For 7 germanium-doped crystals, the table gives the maximum gap near the Fermi level and change in volume per atom that the unnamed code yields at the r2SCAN+D3(BJ) level.

```
crystal      crystal structure                      defect  max. gap near the Fermi level (eV)  change in volume (%)
GaAlP2                   P-4m2  Ge-doped, cell of 32 atoms                                 1.9                 −0.18
Sb2S3                     Pnma  Ge-doped, cell of 40 atoms                                 0.8                 −0.24
Al2In2Sb3As                 Pm  Ge-doped, cell of 32 atoms                                 0.8                  0.10
ZnCu2SiSe4              Pmn2_1  Ge-doped, cell of 32 atoms                                 0.7                  0.76
CdS                   wurtzite  Ge-doped, cell of 48 atoms                                 0.6                  0.64
In3CuP2Te2               P-4m2  Ge-doped, cell of 32 atoms                                 0.4                  0.62
Ga2AgAsSe2               I-4m2  Ge-doped, cell of 30 atoms                                 0.4                  0.94
```

Where the maximum gap near the Fermi level is larger, the change in volume per atom is usually smaller. One exception involves Ge-doped ZnCu2SiSe4 and Ge-doped In3CuP2Te2. The maximum gap near the Fermi level of Ge-doped ZnCu2SiSe4 is larger (0.7 eV against 0.4 eV), but its change in volume per atom is larger (0.76 % against 0.62 %).